# Table of calculated band gaps for crystals of space group P-4m2

Calculations with r2SCANh, carried out in VASP, provided the band gaps of the 11 crystals of space group P-4m2 given in the table. The geometries were not relaxed in these calculations but had been optimized earlier with PBEsol. The mean atomic mass is given for reference and is derived from the chemical formula alone.

| crystal | mean atomic mass (u) | band gap (eV) |
|---|---|---|
| ScAlN2 | 25.0 | 3.32 |
| MgZnO2 | 30.4 | 3.39 |
| CaZnO2 | 34.4 | 2.55 |
| MgZnCd2O4 | 47.3 | 1.64 |
| HfTiO4 | 48.4 | 3.66 |
| ZnCdO2 | 52.4 | 1.17 |
| GaInN2 | 53.1 | 1.32 |
| Li2ZnCdAs2 | 56.9 | 1.30 |
| HfSnO4 | 60.2 | 3.29 |
| GaInAs2 | 83.6 | 0.81 |
| HgCdSe2 | 117.7 | 0.70 |

The band gaps and mean atomic masses in the table are broadly anticorrelated: crystals with a larger band gap mostly show a lower mean atomic mass. An exception to this trend is HfSnO4: its band gap is larger than that of ZnCdO2 (3.29 eV vs 1.17 eV), yet its mean atomic mass is higher (60.2 u vs 52.4 u).

The mean band gap amounts to 1.20 eV for the 4 crystals that contain cadmium and to 2.62 eV for all other crystals in the table. Of the crystals listed, HfTiO4 has the largest band gap (3.66 eV) and HgCdSe2 the smallest band gap (0.70 eV).